The following table collects calculated minimum optical phonon frequency, Poisson's ratio and longitudinal speed of sound for 6 crystals of space group Imm2 that contain phosphorus. We obtain them with MACE-MPA-0 in MACE 0.3.16.

| crystal | min. optical phonon at Γ (cm⁻¹) | Poisson's ratio | longitudinal speed of sound (km/s) |
|---|---|---|---|
| AlB4AsP4 | 104 | 0.269 | 7.710 |
| VMoP2 | 167 | 0.220 | 7.684 |
| VCrP2 | 171 | 0.239 | 7.488 |
| Al3AsP2 | 116 | 0.303 | 7.314 |
| Ga7AsP6 | 59 | 0.276 | 5.691 |
| AlGa4As4P | 61 | 0.282 | 5.153 |

The lowest Poisson's ratio belongs to VMoP2 (0.220), the highest Poisson's ratio to Al3AsP2 (0.303). In most cases, a crystal with a higher longitudinal speed of sound shows a lower Poisson's ratio. The tendency does not hold for AlB4AsP4 and VMoP2. Although AlB4AsP4 has a higher longitudinal speed of sound (7.710 km/s against 7.684 km/s), its Poisson's ratio is higher than that of VMoP2 (0.269 against 0.220). On average, the Poisson's ratio is 0.285 for the 3 crystals that contain aluminium and 0.245 for the rest.